Crystals of three elements: minimum direct gaps

Using VASP 6.6.1 at the r2SCAN level, we obtained the minimum direct gaps of 16 crystals of three elements, as listed below. The crystal structures used here had previously been relaxed with PBE. Only the mean atomic mass is derived from the formula, not from the calculations.

```json
[
  {"crystal": "Hf4SeS7", "structure": "R3m", "minimum direct gap (eV)": 0.88, "mean atomic mass (u)": 84.8},
  {"crystal": "Cd3Te2Se", "structure": "Imm2", "minimum direct gap (eV)": 0.91, "mean atomic mass (u)": 111.9},
  {"crystal": "Ga4InP5", "structure": "Imm2", "minimum direct gap (eV)": 1.65, "mean atomic mass (u)": 54.9},
  {"crystal": "Sc2PbTe4", "structure": "Pnma", "minimum direct gap (eV)": 1.04, "mean atomic mass (u)": 115.4},
  {"crystal": "HfSn2O6", "structure": "P-3m1", "minimum direct gap (eV)": 2.59, "mean atomic mass (u)": 56.9},
  {"crystal": "Ba2CaCl6", "structure": "I4/mmm", "minimum direct gap (eV)": 5.41, "mean atomic mass (u)": 58.6},
  {"crystal": "AlB6Sb7", "structure": "R3", "minimum direct gap (eV)": 1.94, "mean atomic mass (u)": 67.4},
  {"crystal": "Na2WSe4", "structure": "P-62m", "minimum direct gap (eV)": 0.35, "mean atomic mass (u)": 78.0},
  {"crystal": "Rb2SnCl6", "structure": "Fm-3m", "minimum direct gap (eV)": 2.98, "mean atomic mass (u)": 55.8},
  {"crystal": "AlIn3P4", "structure": "R3m", "minimum direct gap (eV)": 1.36, "mean atomic mass (u)": 61.9},
  {"crystal": "Ga7Sb4P3", "structure": "Imm2", "minimum direct gap (eV)": 0.30, "mean atomic mass (u)": 76.3},
  {"crystal": "Ge2SnTe3", "structure": "C2/m", "minimum direct gap (eV)": 0.32, "mean atomic mass (u)": 107.8},
  {"crystal": "Ga4Te3S", "structure": "Cmmm", "minimum direct gap (eV)": 0.26, "mean atomic mass (u)": 86.7},
  {"crystal": "GePb2O6", "structure": "C222", "minimum direct gap (eV)": 1.10, "mean atomic mass (u)": 64.8},
  {"crystal": "CdCO3", "structure": "R-3c", "minimum direct gap (eV)": 4.14, "mean atomic mass (u)": 34.5},
  {"crystal": "LiNbO3", "structure": "R3c", "minimum direct gap (eV)": 3.93, "mean atomic mass (u)": 29.6}
]
```

A larger minimum direct gap mostly goes together with a lower mean atomic mass. For Sc2PbTe4 and Ga7Sb4P3, the trend does not hold: the minimum direct gap is 1.04 eV for Sc2PbTe4 and 0.30 eV for Ga7Sb4P3, whereas the mean atomic mass is 115.4 u and 76.3 u, respectively, so the mean atomic mass of Sc2PbTe4 is higher. Likewise, Ba2CaCl6 shows a larger minimum direct gap than Ga4InP5 (5.41 eV and 1.65 eV, respectively) but a mean atomic mass that is higher (58.6 u against 54.9 u). For the 4 entries that contain tellurium, the mean minimum direct gap is 0.63 eV, against 2.22 eV for the others.